For 13 point defects in crystals that contain palladium, maximum atomic spin moment and density of states near the Fermi level were calculated with PBEsol using SIESTA. The results are listed below.

| crystal | crystal structure | defect | max. spin moment of an atom (μB) | DOS within 0.4 eV of the Fermi level (states/eV per atom) |
|---|---|---|---|---|
| Ni2Pd2SiGe3 | Pm | 25% Mn, +3% biaxial strain in the (001) plane | 2.519 | 0.4 |
| Fe3Co2Pd | P4/mmm | 16.7% Pt | 2.830 | 0.9 |
| MnFeNi4Pd2 | P4/mmm | 12.5% Cu, +0.5% biaxial strain in the (001) plane | 3.401 | 0.8 |
| Co5Ni4Pd | P3m1 | 25% Fe | 2.408 | 1.1 |
| Mn2NiPdSb2 | R3m | 25% V, +2% biaxial strain in the (0001) plane | 3.839 | 0.5 |
| MnFe2Ni5Pd4 | Pmm2 | 20% Co | 3.402 | 0.8 |
| FeCoNiPd | Pmmm | 12.5% Ag | 2.919 | 0.9 |
| Co5Pd | R32 | Ru-doped, cell of 24 atoms | 1.749 | 1.0 |
| Fe2NiPd | P4/mmm | 25% Co | 2.733 | 0.8 |
| NiPd | R-3m | 12.5% Co | 1.996 | 1.4 |
| FePd3 | Cu3Au type | Cu-doped, cell of 32 atoms | 3.332 | 1.0 |
| PdPt4 | C2/m | 12.5% Ni, +0.5% biaxial strain in the (001) plane | 0.750 | 1.5 |
| Co2Ni3Pd | P3m1 | 16.7% Zn, −3% biaxial strain in the (0001) plane | 1.733 | 1.1 |

Density of states near the Fermi level and maximum atomic spin moment tend to move in opposite directions: where density of states near the Fermi level is higher, maximum atomic spin moment is usually smaller. The tendency does not hold for Cu-doped FePd3 and Ni2Pd2SiGe3 with 25% Mn. With density of states near the Fermi level values of 1.0 states/eV per atom and 0.4 states/eV per atom, the maximum atomic spin moment of Cu-doped FePd3 is larger: 3.332 μB against 2.519 μB.